Take 9 crystals of space group Pmmm. Their mean nearest-neighbour distance and formation energy, as listed below, were obtained from LDA calculations in the unnamed plane-wave code.

| crystal | mean nearest-neighbour distance (Å) | formation energy (eV/atom) |
|---|---|---|
| MnGaNiRh | 2.518 | -0.2695 |
| BaCaTiRuO6 | 2.075 | -2.8213 |
| Co4Ni3Cu | 2.397 | 0.0651 |
| MnAlNiRh | 2.503 | -0.4015 |
| MnInNiRh | 2.624 | -0.0657 |
| Mn2CoPd | 2.468 | 0.3302 |
| MnCoNiPt | 2.514 | -0.0866 |
| Cs2Pb2I3Cl3 | 3.100 | -1.4538 |
| NiCuPdSn | 2.625 | -0.2528 |

Mn2CoPd has the highest formation energy here, 0.3302 eV/atom. BaCaTiRuO6 has the lowest, -2.8213 eV/atom. Now compare the mean nearest-neighbour distance with the formation energy. In this table there is no clear relation between them.